Crystals of space group P3m1 that contain antimony: volume per atom and Poisson's ratio

The table below lists the volume per atom and Poisson's ratio of 6 crystals of space group P3m1 that contain antimony, all calculated with PBE in Quantum ESPRESSO 7.5.

```
crystal,volume per atom (Å³),Poisson's ratio
GaIn2Sb3,34.4,0.27
AlGaInSb3,32.1,0.26
Al3SbAsP,24.6,0.25
AlGa2Sb3,30.0,0.24
AlB2SbP2,17.0,0.20
B3SbAsP,14.6,0.15
```

GaIn2Sb3 comes out with the highest Poisson's ratio in the table, 0.27, while B3SbAsP has the lowest, 0.15. Most of the time, the crystals whose Poisson's ratio is higher are also the ones whose volume per atom is larger. Al3SbAsP and AlGa2Sb3 depart from this pattern. The Poisson's ratio is higher for Al3SbAsP (0.25) than for AlGa2Sb3 (0.24), yet the volume per atom of Al3SbAsP, at 24.6 Å³, is smaller than the 30.0 Å³ found for AlGa2Sb3. We should keep in mind that PBE usually overestimates volumes slightly, and so underestimates densities slightly.